We compute the maximum atomic spin moment and formation energy of 14 crystals that contain sulfur with r2SCAN+rVV10, using VASP 6.6.1, and collect the results in the table. The column for mean atomic mass follows directly from each formula and involves no calculation of the crystal.

| crystal | max. spin moment of an atom (μB) | mean atomic mass (u) | formation energy (eV/atom) |
|---|---|---|---|
| CoC2S2N2 (C2/m) | 0.91 | 25.0 | 0.0567 |
| MnPS3 (C2/m) | 4.42 | 36.4 | -0.7333 |
| Cr2SCl2O (Pmm2) | 3.07 | 37.2 | -1.4707 |
| TiV2S6 (P-31m) | 1.14 | 38.0 | -1.2493 |
| Li2MnSnS4 (Pc) | 4.35 | 39.5 | -1.1305 |
| FeS (rock salt) | 3.61 | 44.0 | -0.3462 |
| Mn2P2Se3S3 (R3) | 4.38 | 50.5 | -0.6201 |
| VCrSe2S2 (P3m1) | 1.02 | 54.2 | -0.7568 |
| Re2S4Cl5 (P1) | 0.87 | 61.6 | -0.5595 |
| VPtS4 (P-3m1) | 1.30 | 62.4 | -0.7702 |
| VPtS4 (P2/m) | 1.30 | 62.4 | -0.7213 |
| Cr2SI2O (Pmm2) | 3.10 | 67.6 | -1.1373 |
| MnTeS (P-6m2) | 3.75 | 71.5 | -0.4245 |
| VWSe2S2 (P3m1) | 1.04 | 76.1 | -0.7047 |

At 4.42 μB, the maximum atomic spin moment of MnPS3 exceeds that of every other crystal here, and at 0.87 μB, the maximum atomic spin moment of Re2S4Cl5 falls below all the rest. In this table, the maximum atomic spin moment and the formation energy show no clear relation. For the 4 crystals that contain manganese, the mean maximum atomic spin moment is 4.22 μB, while the remaining crystals average 1.74 μB.